Listed here are 6 crystals that contain lanthanum with their net spin moment per atom, density of states near the Fermi level and density, as calculated with PBEsol in VASP.

```
crystal	net moment per atom (μB)	DOS within 0.2 eV of the Fermi level (states/eV per atom)	density (g/cm³)
LaCrGe3 (P6_3/mmc)	0.2	0.341	7.392
SrLaTiFeO6 (F-43m)	0.1	0.391	6.352
La2VFeO6 (P4/mmm)	0.3	0.488	7.111
LaCoPdSi2 (I-4m2)	0.2	0.604	7.128
LaV2BiO6 (R32)	0.4	0.609	7.779
LaSmPt2Rh2 (Imm2)	1.0	2.082	13.304
```

Where one crystal has a larger net spin moment per atom than another, its density is usually higher too. La2VFeO6 has a larger net spin moment per atom than LaCrGe3 (0.3 μB against 0.2 μB), yet its density is lower: 7.111 g/cm³ against 7.392 g/cm³. The 3 crystals that contain oxygen have a mean density of 7.081 g/cm³. The others average 9.275 g/cm³.